The following 10 crystals that contain tin are listed with their density and volume per atom, as calculated with PET-MAD-S 1.6 in the program UPET. Unlike the other columns, the mean atomic mass needs no calculation. The formula gives it.

| crystal | density (g/cm³) | volume per atom (Å³) | mean atomic mass (u) |
|---|---|---|---|
| CaSnN2 (R-3m) | 4.0 | 19.19 | 46.7 |
| GeSn3O8 (Immm) | 6.8 | 11.39 | 46.4 |
| ZnCu3SiSn3P8 (C2) | 4.5 | 20.56 | 55.5 |
| Ag2HgSn (F-43m) | 10.5 | 21.16 | 133.8 |
| Si3SnC4 (Pmm2) | 4.5 | 11.65 | 31.4 |
| Zn2Sn (antifluorite) | 6.5 | 21.29 | 83.2 |
| Ge2Sn3 (P4/mbm) | 6.9 | 24.06 | 100.3 |
| MgAuSn (half-Heusler) | 8.4 | 22.29 | 113.3 |
| InAgSn (R3m) | 8.2 | 23.13 | 113.8 |
| SnC (R3m) | 6.7 | 16.08 | 65.4 |

Start with the extremes. Ge2Sn3 has the largest volume per atom in the table, at 24.06 Å³. GeSn3O8 has the smallest, at 11.39 Å³. Now compare volume per atom and mean atomic mass. Crystals with a larger volume per atom mostly have a higher mean atomic mass as well. This is a tendency, not a strict rule. Not every pair follows the trend. For Ge2Sn3 the volume per atom is 24.06 Å³ and the mean atomic mass is 100.3 u. For Ag2HgSn they are 21.16 Å³ and 133.8 u. So Ge2Sn3 has the larger volume per atom, but its mean atomic mass is lower. Look at one pair: Ag2HgSn and Zn2Sn. The volume per atom hardly differs (21.16 Å³, 21.29 Å³). The mean atomic mass differs a good deal (133.8 u, 83.2 u).